### Calculated substitution energy, change in volume per atom, maximum atomic spin moment and distance to the site's neighbours of lead-doped crystals

The table lists the substitution energy, change in volume per atom, maximum atomic spin moment and distance to the site's neighbours of 8 lead-doped crystals, as calculated with PBE in VASP.

| crystal | crystal structure | defect | substitution energy (eV) | change in volume (%) | max. spin moment of an atom (μB) | mean distance to neighbours (Å) |
|---|---|---|---|---|---|---|
| AlN | rock salt | Pb-doped, cell of 54 atoms | 9.8 | 4.0 | 0.282 | 2.25 |
| AlGa3O6 | R3 | Pb-doped, cell of 40 atoms | 7.4 | 5.0 | 0.231 | 2.28 |
| AlBO3 | R-3c | Pb-doped, cell of 40 atoms | 7.0 | 7.1 | 0.314 | 2.28 |
| ScAl3N4 | Pmm2 | Pb-doped, cell of 32 atoms | 5.9 | 4.2 | 0.161 | 2.28 |
| GaFe3O6 | R3 | Pb-doped, cell of 40 atoms | 3.0 | 3.4 | 3.782 | 2.26 |
| Ga6AsN5 | P31m | Pb-doped, cell of 36 atoms | 2.9 | 3.3 | 0.143 | 2.34 |
| InBN2 | P-4m2 | Pb-doped, cell of 32 atoms | 2.8 | 1.6 | 0.129 | 2.26 |
| Al4As3P | P-43m | Pb-doped, cell of 32 atoms | 2.2 | 2.7 | 0.099 | 2.77 |

A tendency can be seen for the change in volume per atom to be larger in crystals whose substitution energy is higher. This does not hold for every pair. Pb-doped AlN has a higher substitution energy than Pb-doped AlBO3 (9.8 eV against 7.0 eV), but a smaller change in volume per atom (4.0 % against 7.1 %).

Defect energies are for neutral defects, with atoms exchanged with the pure elements.